### Results on mean nearest-neighbour distance and Debye temperature for crystals that contain aluminium

For 17 crystals that contain aluminium, the mean nearest-neighbour distance and Debye temperature have been calculated with SevenNet-0, using SevenNet. The results are collected in the table below.

<table>
<tr><th>crystal</th><th>mean nearest-neighbour distance (Å)</th><th>elastic Debye temperature (K)</th></tr>
<tr><td>ZnAl3 (P6_3/mmc)</td><td>2.79</td><td>256.87</td></tr>
<tr><td>AlAuTe2 (R3m)</td><td>2.66</td><td>122.35</td></tr>
<tr><td>ScAlGaInSe6 (R3)</td><td>2.59</td><td>213.03</td></tr>
<tr><td>AlRhRu (Pmmm)</td><td>2.55</td><td>284.17</td></tr>
<tr><td>Al6Co2Pt2RhRu (I4mm)</td><td>2.55</td><td>307.54</td></tr>
<tr><td>Al4AsP3 (R-3m)</td><td>2.54</td><td>533.63</td></tr>
<tr><td>AlCuPt (P3m1)</td><td>2.53</td><td>229.12</td></tr>
<tr><td>AlCo2W (P4/mmm)</td><td>2.52</td><td>315.84</td></tr>
<tr><td>Al3NiAg (P3m1)</td><td>2.50</td><td>299.27</td></tr>
<tr><td>AlIn2AsP2 (P3m1)</td><td>2.49</td><td>257.78</td></tr>
<tr><td>AlInS3 (R-3)</td><td>2.45</td><td>253.27</td></tr>
<tr><td>LaLuYAlO6 (R3)</td><td>2.07</td><td>413.94</td></tr>
<tr><td>MgAl4CdO8 (F-43m)</td><td>1.96</td><td>608.39</td></tr>
<tr><td>Al3GaIn2N6 (P1)</td><td>1.95</td><td>586.35</td></tr>
<tr><td>AlGaO3 (R3m)</td><td>1.91</td><td>641.52</td></tr>
<tr><td>Ti2AlO5 (Cmcm)</td><td>1.90</td><td>594.57</td></tr>
<tr><td>Al4SiSnO10 (Amm2)</td><td>1.84</td><td>699.07</td></tr>
</table>

Crystals with a larger mean nearest-neighbour distance tend to have a lower Debye temperature, although the relation is not strict. This does not hold for Al6Co2Pt2RhRu and AlInS3. The mean nearest-neighbour distance is 2.55 Å for Al6Co2Pt2RhRu and 2.45 Å for AlInS3, while the Debye temperature is 307.54 K and 253.27 K, so the Debye temperature of Al6Co2Pt2RhRu is higher. An almost identical mean nearest-neighbour distance, 2.54 Å for Al4AsP3 and 2.53 Å for AlCuPt, does not lead to a similar Debye temperature. The values are 533.63 K and 229.12 K.